I calculated the electron affinity, ionisation energy and band gap of 10 films that contain tellurium with PBE0@PBE, using GPAW 26.7.0, and the values are collected in the table below. The crystal structures I started from were relaxed with PBE.

| crystal | crystal structure | film | electron affinity (eV) | ionisation energy (eV) | band gap (eV) |
|---|---|---|---|---|---|
| MgTe(10-10) | P6_3mc | 12.0 Å | 3.117 | 6.50 | 3.383 |
| Cd3Te2Se(11-20) | P3m1 | 9.2 Å | 3.646 | 6.30 | 2.649 |
| MgZnCd2Te4(010) | Cm | 6.9 Å | 3.142 | 6.23 | 3.089 |
| CdTe(10-10) | wurtzite | 8.1 Å | 3.451 | 6.17 | 2.720 |
| HfGeTe4(110) | Cmc2_1 | 3.8 Å | 3.112 | 5.83 | 2.718 |
| GeTe(11-20) | R3m | 12.7 Å | 3.698 | 5.32 | 1.624 |
| SnPbTeS(11-20) | R3m | 8.8 Å | 3.132 | 5.20 | 2.065 |
| PbTe(110) | rock salt | 11.6 Å | 3.875 | 5.18 | 1.301 |
| Ge2PbTe3(11-20) | – | 13 Å, Pb at the surface | 3.278 | 4.75 | 1.471 |
| Na2Te(010) | Pnma | 4.8 Å | 1.587 | 4.71 | 3.118 |

I see a general trend: a larger electron affinity usually comes with a smaller band gap. CdTe(10-10) and SnPbTeS(11-20) don't fit the trend. Although CdTe(10-10) has the larger electron affinity (3.451 eV versus 3.132 eV), its band gap is larger: 2.720 eV against 2.065 eV. The band gap of MgTe(10-10) is 3.383 eV and that of SnPbTeS(11-20) is 2.065 eV, even though their electron affinities are nearly equal (3.117 eV and 3.132 eV).